**Crystals of space group P-1 compared by Poisson's ratio, density and shear modulus**

This table contains calculated values of Poisson's ratio, density and shear modulus for 9 crystals of space group P-1. All calculations were done in MACE using MACE-MPA-0.

```
crystal     Poisson's ratio  density (g/cm³)  shear modulus (GPa)
LiZnP2HO7              0.30             3.18                 27.6
LaB2BrO4               0.28             4.35                 33.4
TiSi2GeO8              0.23             4.67                157.2
ZrSi2GeO8              0.25             5.03                134.3
ZrTiSiSnO8             0.28             5.18                106.3
HfSi2GeO8              0.25             6.38                144.0
ZrGe2SnO8              0.27             6.43                112.8
Cr2WMoSi8              0.21             6.53                164.3
HfSi2SnO8              0.26             6.59                126.0
```

There is a tendency for the Poisson's ratio to be lower in crystals whose shear modulus is higher. Of all crystals in the table, Cr2WMoSi8 has the highest shear modulus, at 164.3 GPa. LiZnP2HO7 has the lowest, at 27.6 GPa. The 6 crystals that contain silicon have a mean shear modulus of 138.7 GPa. For the others, the mean is 57.9 GPa. In the series TiSi2GeO8 157.2 GPa, ZrSi2GeO8 134.3 GPa, HfSi2GeO8 144.0 GPa, one element is replaced by the next one down its group, but the shear modulus does not change in one direction throughout.

The calculations say nothing about whether all of these crystals can be made, and some of them exist only on paper.